In this section I turn to 10 crystals of space group R-3. Their entropy at 298 K, mean nearest-neighbour distance and transverse speed of sound, as listed below, come from calculations with PET-OMAD-S that I carried out in UPET 0.3.1.

| crystal | entropy at 298 K (J/(K·mol of atoms)) | mean nearest-neighbour distance (Å) | transverse speed of sound (km/s) |
|---|---|---|---|
| MgTiO3 | 15 | 1.8981 | 4.7 |
| MgSnO3 | 17 | 2.0436 | 3.7 |
| TiZnO3 | 19 | 1.8973 | 3.2 |
| NaNbO3 | 21 | 1.9894 | 3.0 |
| CdTiO3 | 21 | 1.9446 | 2.9 |
| CdGeO3 | 20 | 1.9549 | 2.8 |
| NaLiN2O6 | 20 | 1.4585 | 2.8 |
| KSbO3 | 22 | 2.1259 | 2.7 |
| PdPt3As8 | 31 | 2.4518 | 2.7 |
| MgPdF6 | 22 | 1.9266 | 2.7 |

The entropy at 298 K ranges from 15 J/(K·mol of atoms) for MgTiO3 to 31 J/(K·mol of atoms) for PdPt3As8. Looking down the table, I see that the crystals with a higher entropy at 298 K mostly show a lower transverse speed of sound. A counterexample: NaNbO3 (entropy at 298 K 21 J/(K·mol of atoms), transverse speed of sound 3.0 km/s) and CdGeO3 (entropy at 298 K 20 J/(K·mol of atoms), transverse speed of sound 2.8 km/s). The entropy at 298 K of NaNbO3 is higher, yet its transverse speed of sound is higher. The 3 crystals that contain magnesium have a mean entropy at 298 K of 18 J/(K·mol of atoms), the others one of 22 J/(K·mol of atoms).